### Crystals that contain fluorine: band gap and effective electron mass

This entry covers 8 crystals that contain fluorine. Their band gap and effective electron mass were calculated with GLLB-SC, using GPAW 26.7.0. Before these calculations, each structure had been relaxed with PBE. The mean atomic mass is given for reference. It follows from the formula alone.

| crystal | band gap (eV) | mean atomic mass (u) | electron mass (mₑ) |
|---|---|---|---|
| K2NaAlF6 (Fm-3m) | 12.77 | 24.2 | 0.61 |
| KSrCO3F (P-6m2) | 8.77 | 29.4 | 0.65 |
| KCdCO3F (P-6m2) | 4.18 | 32.9 | 0.50 |
| HfGe3F10 (Pmmm) | 5.10 | 41.9 | 0.64 |
| BaSr3F8 (Pm-3m) | 12.04 | 46.0 | 0.57 |
| HfSn3F10 (Pmmm) | 4.18 | 51.8 | 0.51 |
| HfPb3F10 (Pmmm) | 6.00 | 70.7 | 0.55 |
| Tl3BrF2 (P-6m2) | 3.86 | 121.8 | 0.50 |

K2NaAlF6 has the largest band gap in the table, at 12.77 eV. Tl3BrF2 has the smallest, at 3.86 eV. A larger effective electron mass usually goes with a larger band gap here. This is a tendency, not a strict rule. KSrCO3F and K2NaAlF6 do not fit the tendency. The effective electron mass is 0.65 mₑ for KSrCO3F and 0.61 mₑ for K2NaAlF6. The band gap is 8.77 eV for KSrCO3F and 12.77 eV for K2NaAlF6, so the band gap of KSrCO3F is smaller. HfGe3F10 too goes against the tendency when set beside BaSr3F8. It has the larger effective electron mass of the two, 0.64 mₑ compared with 0.57 mₑ for BaSr3F8. Its band gap, 5.10 eV, is smaller than the 12.04 eV found for BaSr3F8. HfGe3F10 5.10 eV, HfSn3F10 4.18 eV, HfPb3F10 6.00 eV: one element is replaced by the one below it in the same group. The band gap follows no single direction. The 3 crystals that contain hafnium have a mean band gap of 5.09 eV. The others have a mean of 8.32 eV.